Using PBE in VASP 6.6.1, we calculated the density and volume per atom of 15 crystals of space group Fmmm, and the results are collected in the table below. Unlike the other columns, the mean atomic mass was not calculated but simply read off the chemical formula.

| crystal | mean atomic mass (u) | density (g/cm³) | volume per atom (Å³) |
|---|---|---|---|
| TeF | 73.3 | 4.80 | 25.37 |
| Zr | 91.2 | 6.42 | 23.59 |
| Ho3N | 127.2 | 9.25 | 22.83 |
| AlAs2 | 58.9 | 4.59 | 21.30 |
| MgZr2O3 | 42.5 | 3.65 | 19.29 |
| Ag | 107.9 | 9.51 | 18.83 |
| BaMg2B2 | 41.5 | 3.74 | 18.42 |
| Sr2NbH4 | 38.9 | 3.65 | 17.71 |
| Cr4F | 45.4 | 4.61 | 16.37 |
| Ti4Ru | 58.5 | 5.95 | 16.33 |
| AlH | 14.0 | 1.67 | 13.94 |
| Be2S | 16.7 | 2.05 | 13.52 |
| Cr | 52.0 | 7.18 | 12.03 |
| Fe2Co | 56.9 | 8.22 | 11.49 |
| ZrH5 | 16.0 | 4.04 | 6.59 |

TeF has the largest volume per atom in the table, 25.37 Å³, and ZrH5 the smallest volume per atom, 6.59 Å³. The mean atomic mass and the volume per atom move together for most of these crystals, a higher mean atomic mass generally coming with a larger volume per atom.

One pair that breaks the pattern is Fe2Co and Sr2NbH4. Although Fe2Co has a higher mean atomic mass (56.9 u, compared with 38.9 u for Sr2NbH4), its volume per atom is smaller (11.49 Å³, compared with 17.71 Å³). Ti4Ru and MgZr2O3 break the pattern too: Ti4Ru has the higher mean atomic mass (58.5 u against 42.5 u), yet its volume per atom, at 16.33 Å³, is smaller than that of MgZr2O3 (19.29 Å³). A mean volume per atom of 12.75 Å³ for the 3 crystals that contain hydrogen compares with 18.28 Å³ for all the others.